A table of density and mean nearest-neighbour distance for crystals of three elements

Calculations with PBE+D3(BJ) in VASP 6.6.1 supply the density and mean nearest-neighbour distance of 9 crystals of three elements, which the following table sets side by side. Unlike the other columns, the mean atomic mass needs no calculation beyond the formula itself.

```
crystal   structure  mean atomic mass (u)  density (g/cm³)  mean nearest-neighbour distance (Å)
CdSnTe2         R3m                 121.6              5.8                               2.8409
Sb8Te5S7         Pm                  91.8              5.6                               2.6494
MoTeSe       P2_1/m                 100.8              7.4                               2.6148
TiPtSe4        P2/m                  93.1              7.5                               2.5392
PbSO         P4/nmm                  85.1              8.1                               2.5213
Mo4Se7S         R3m                  80.7              6.9                               2.4834
YCI            C2/m                  75.9              5.3                               2.2457
BeBrCl         Pbam                  41.5              2.8                               2.0807
AgIO4         I-42m                  49.8              5.1                               1.9117
```

The density ranges from 2.8 g/cm³ for BeBrCl up to 8.1 g/cm³ for PbSO. Crystals with a higher mean atomic mass mostly have a higher density as well. Compare CdSnTe2 with PbSO. The mean atomic mass is higher for CdSnTe2, 121.6 u against 85.1 u, and still the density of CdSnTe2 is lower: 5.8 g/cm³ against 8.1 g/cm³. Although its atoms are heavier, CdSnTe2 is less dense than PbSO. Density equals mean atomic mass over volume per atom, and each atom of CdSnTe2 occupies 34.9 Å³, compared with 17.4 Å³ in PbSO. That extra room explains the difference. Split the table in two: 3 crystals contain selenium and average a density of 7.3 g/cm³, and the remaining ones average 5.4 g/cm³.